For 12 films with (110) faces we calculated the electron affinity and surface energy with PBEsol in GPAW with local orbitals, and the results are in the table below.

```
crystal	crystal structure	film	electron affinity (eV)	surface energy (J/m²)
ZnO(110)	rock salt	6.0 Å	5.27	1.84
ScInN2(110)	P4/mmm	9.1 Å	3.82	1.11
SiS2(110)	I-42d	11.4 Å	4.00	0.79
LiGaS2(110)	Pna2_1	10.1 Å	3.15	0.75
CuInS2(110)	I-42d	5.8 Å	4.15	0.60
GaSb(110)	zinc blende	17.3 Å	3.89	0.58
MgSe(110)	zinc blende	8.4 Å	3.66	0.55
MgCdS2(110)	P4/mmm	8.0 Å	4.79	0.54
AgCl(110)	rock salt	21.2 Å	4.67	0.48
GaBi(110)	zinc blende	9.0 Å	3.78	0.43
SnSiO4(110)	C222_1	10.2 Å	5.80	0.37
HgTe(110)	zinc blende	13.8 Å	4.44	0.23
```

- In this table the surface energy and the electron affinity do not seem to be related in any clear way.
- Of all crystals in the table, ZnO(110) has the highest surface energy (1.84 J/m²) and HgTe(110) the lowest surface energy (0.23 J/m²).
- MgSe(110) and MgCdS2(110) are a good example that a similar surface energy does not mean a similar electron affinity: 0.55 J/m² and 0.54 J/m², but 3.66 eV and 4.79 eV.